**Computed work function, surface energy and mean nearest-neighbour distance for a set of films with (110) faces**

Using r2SCAN calculations run in the unnamed plane-wave code, the work function, surface energy and mean nearest-neighbour distance were determined for 10 films with (110) faces. The results are shown below.

```
crystal	crystal structure	film	work function (eV)	surface energy (J/m²)	mean nearest-neighbour distance (Å)
Ac(110)	fcc	9.8 Å	2.7	0.72	3.9235
In(110)	bcc	10.5 Å	3.9	0.35	3.1784
ThS(110)	rock salt	6.0 Å	3.0	1.28	2.8008
ScAuSn(110)	half-Heusler	16.1 Å	4.1	1.45	2.7665
ZrPtSn(110)	half-Heusler	9.1 Å	4.1	1.89	2.6771
Mo(110)	bcc	11.2 Å	4.5	3.08	2.6517
MgNi2Sn(110)	Heusler	6.5 Å	4.3	1.16	2.5570
TaAl5Rh4(110)	P4/mmm	8.3 Å	4.7	2.08	2.5369
NiCu(110)	P4/mmm	8.7 Å	4.9	2.22	2.4420
VO2(110)	P4_2/mnm	12.8 Å	5.7	0.34	1.8280
```

The work function ranges from 2.7 eV for Ac(110) to 5.7 eV for VO2(110). In these crystals, a larger work function generally goes along with a smaller mean nearest-neighbour distance. The trend does not hold for every pair. For In(110) the work function is 3.9 eV, larger than the 3.0 eV of ThS(110), but the mean nearest-neighbour distance of In(110) is 3.1784 Å, which is larger than the 2.8008 Å found for ThS(110).